The table that follows gathers 17 crystals of space group P3m1 together with their density and mean nearest-neighbour distance. The values are not measured but calculated, with LDA as implemented in CP2K 2026.2. Note that only the mean atomic mass is not calculated here: it is determined by the formula.

| crystal | mean atomic mass (u) | density (g/cm³) | mean nearest-neighbour distance (Å) |
|---|---|---|---|
| TiSiC2 | 25 | 3.71 | 1.896 |
| Si5C | 25 | 2.61 | 2.105 |
| Al5GaPN5 | 25 | 3.68 | 1.924 |
| CaGaGeH | 46 | 4.66 | 2.052 |
| SiGe | 50 | 4.06 | 2.358 |
| AlGa4InP6 | 51 | 4.08 | 2.359 |
| Zn2CdSnO4 | 53 | 6.35 | 2.053 |
| Si2Sn | 58 | 4.12 | 2.437 |
| AgGaS2 | 60 | 5.59 | 2.412 |
| AlInAs2 | 73 | 4.87 | 2.484 |
| Ge15Sn | 76 | 5.57 | 2.429 |
| Y5AsTe3Se3 | 95 | 5.78 | 2.847 |
| ZrPbAsN | 97 | 7.58 | 2.417 |
| ZrTeSe | 99 | 6.27 | 2.724 |
| SnPbSeS | 109 | 6.91 | 2.781 |
| ZnHg3Se2S2 | 111 | 7.45 | 2.487 |
| Ga2InBiSb2 | 118 | 6.38 | 2.662 |

- A higher mean atomic mass goes, in most cases, with a higher density.
- I note an exception in Ge15Sn and Zn2CdSnO4. Although Ge15Sn has a higher mean atomic mass (76 u) than Zn2CdSnO4 (53 u), its density of 5.57 g/cm³ is lower than the 6.35 g/cm³ found for Zn2CdSnO4.
- I attribute the lower density of Ge15Sn to the room its atoms take up alone: 22.5 Å³ per atom, against 13.9 Å³ in Zn2CdSnO4. This outweighs the greater mean atomic mass of Ge15Sn.
- Likewise, Ga2InBiSb2 has a higher mean atomic mass than ZrPbAsN, at 118 u against 97 u, while its density of 6.38 g/cm³ is nonetheless lower than the value of 7.58 g/cm³ for ZrPbAsN.
- Despite its heavier atoms, Ga2InBiSb2 is less dense than ZrPbAsN. The reason is the volume per atom, 30.7 Å³ for Ga2InBiSb2 and 21.2 Å³ for ZrPbAsN.
- The highest density in the table belongs to ZrPbAsN and the lowest to Si5C.